## Values of minimum optical phonon frequency and transverse speed of sound across crystals that contain manganese

What follows are 10 crystals that contain manganese with their minimum optical phonon frequency and transverse speed of sound. Every value comes from our own PET-OMat-S calculations in UPET 0.3.1.

| crystal | structure | min. optical phonon at Γ (cm⁻¹) | transverse speed of sound (km/s) |
|---|---|---|---|
| Mn4Hg2SeS5 | P3m1 | 17 | 1.814 |
| MnNi2 | I4/mmm | 181 | 2.741 |
| MnCrBi2 | P-3m1 | 85 | 1.720 |
| MnFeNi3Cu3 | P-4m2 | 133 | 2.719 |
| MnCoNi5Pt | Immm | 88 | 2.881 |
| MnFeNi5Pd | P4/mmm | 136 | 3.065 |
| MnAu5 | Cmmm | 56 | 1.140 |
| MnFe2Co5Pt2 | P4mm | 60 | 2.601 |
| MnFeNi5Pd | Pmm2 | 131 | 3.093 |
| NbMnP2 | P-3m1 | 188 | 3.908 |

Crystals with a higher transverse speed of sound tend to have a higher minimum optical phonon frequency as well, though this is a tendency and not a strict rule. An exception to watch for is MnFeNi5Pd (Pmm2). Its transverse speed of sound of 3.093 km/s is above the 2.741 km/s of MnNi2, and still its minimum optical phonon frequency (131 cm⁻¹) is lower than that of MnNi2 (181 cm⁻¹).